Calculations with PBE+D3(BJ) in VASP provide the maximum atomic spin moment and formation energy of the 18 crystals of two elements compiled below. The column for mean atomic mass is derived from the formula and does not depend on the calculations.

```json
[
  {"crystal": "TiN", "structure": "I4/mmm", "max. spin moment of an atom (μB)": 0.1, "mean atomic mass (u)": 30.9, "formation energy (eV/atom)": -1.4809},
  {"crystal": "TiCl3", "structure": "P6_3/mcm", "max. spin moment of an atom (μB)": 0.1, "mean atomic mass (u)": 38.6, "formation energy (eV/atom)": -1.7045},
  {"crystal": "CuCl2", "structure": "R-3m", "max. spin moment of an atom (μB)": 0.5, "mean atomic mass (u)": 44.8, "formation energy (eV/atom)": -0.4984},
  {"crystal": "VS2", "structure": "R3m", "max. spin moment of an atom (μB)": 0.7, "mean atomic mass (u)": 38.4, "formation energy (eV/atom)": -0.9923},
  {"crystal": "VSe2", "structure": "P6_3/mmc", "max. spin moment of an atom (μB)": 0.8, "mean atomic mass (u)": 69.6, "formation energy (eV/atom)": -0.6918},
  {"crystal": "TiCl3", "structure": "R-3", "max. spin moment of an atom (μB)": 0.8, "mean atomic mass (u)": 38.6, "formation energy (eV/atom)": -1.6967},
  {"crystal": "TiBr3", "structure": "P-1", "max. spin moment of an atom (μB)": 0.8, "mean atomic mass (u)": 71.9, "formation energy (eV/atom)": -1.4364},
  {"crystal": "VO2", "structure": "CdI2 type", "max. spin moment of an atom (μB)": 1.0, "mean atomic mass (u)": 27.6, "formation energy (eV/atom)": -2.1774},
  {"crystal": "NiBr2", "structure": "R-3m", "max. spin moment of an atom (μB)": 1.4, "mean atomic mass (u)": 72.8, "formation energy (eV/atom)": -0.5866},
  {"crystal": "VCl3", "structure": "R-3", "max. spin moment of an atom (μB)": 1.9, "mean atomic mass (u)": 39.3, "formation energy (eV/atom)": -1.3251},
  {"crystal": "CoI2", "structure": "P4/mmm", "max. spin moment of an atom (μB)": 1.9, "mean atomic mass (u)": 104.2, "formation energy (eV/atom)": 0.1658},
  {"crystal": "FeTe", "structure": "P4/nmm", "max. spin moment of an atom (μB)": 2.0, "mean atomic mass (u)": 91.7, "formation energy (eV/atom)": -0.0614},
  {"crystal": "VSe2", "structure": "Pa-3", "max. spin moment of an atom (μB)": 2.4, "mean atomic mass (u)": 69.6, "formation energy (eV/atom)": -0.5032},
  {"crystal": "CrBr2", "structure": "CdI2 type", "max. spin moment of an atom (μB)": 3.7, "mean atomic mass (u)": 70.6, "formation energy (eV/atom)": -0.8209},
  {"crystal": "CrBr2", "structure": "C2/m", "max. spin moment of an atom (μB)": 3.7, "mean atomic mass (u)": 70.6, "formation energy (eV/atom)": -0.8448},
  {"crystal": "CrI2", "structure": "Cmc2_1", "max. spin moment of an atom (μB)": 3.7, "mean atomic mass (u)": 101.9, "formation energy (eV/atom)": -0.5978},
  {"crystal": "CrBr2", "structure": "rutile", "max. spin moment of an atom (μB)": 3.7, "mean atomic mass (u)": 70.6, "formation energy (eV/atom)": -0.8410},
  {"crystal": "MnI2", "structure": "P4/mmm", "max. spin moment of an atom (μB)": 4.3, "mean atomic mass (u)": 102.9, "formation energy (eV/atom)": -0.2882}
]
```

Although the mean atomic mass of VSe2 (P6_3/mmc) (69.6 u) is close to that of CrBr2 (rutile) (70.6 u), the maximum atomic spin moment is 0.8 μB for VSe2 (P6_3/mmc) and 3.7 μB for CrBr2 (rutile). Across the table, mean atomic mass and maximum atomic spin moment tend to increase together: crystals with a higher mean atomic mass mostly have a larger maximum atomic spin moment. Comparing CuCl2 with VO2 gives a counterexample. The mean atomic mass of CuCl2 (44.8 u) exceeds that of VO2 (27.6 u), while the maximum atomic spin moment of CuCl2 (0.5 μB) is smaller than that of VO2 (1.0 μB).